For 11 point defects in crystals that contain carbon, the maximum gap near the Fermi level and change in volume per atom have been calculated with PBEsol, using VASP 6.6.1. The results are collected in the table below.

```
crystal	crystal structure	defect	max. gap near the Fermi level (eV)	change in volume (%)
Si2PbC3	P3m1	Ga-doped, cell of 36 atoms	0.236	0.89
Si2SnC3	P3m1	N-doped, cell of 24 atoms	0.575	-0.98
Si2C3	R-3m	5.56% B	0.597	1.23
Si5SnC6	P3m1	Sb-doped, cell of 48 atoms	0.646	1.73
TiSiC2	R3m	P-doped, cell of 28 atoms	0.959	3.42
SiPbC2	P-4m2	In-doped, cell of 32 atoms	0.971	-0.64
Si4SnC5	P3m1	Sc-doped, cell of 40 atoms	1.131	-0.68
SiC	wurtzite	N-doped, cell of 36 atoms	2.240	-0.40
ZnCO3	R-3c	In-doped, cell of 40 atoms	2.655	3.94
CaH2CClO3	C2/m	Sc-doped, cell of 32 atoms	3.040	-3.59
C	diamond	1.85% N	3.101	0.31
```

At the upper end of the range, In-doped ZnCO3 reaches a change in volume per atom of 3.94 %. At the lower end stands Sc-doped CaH2CClO3, with -3.59 %. No clear relation between change in volume per atom and maximum gap near the Fermi level is apparent in this table.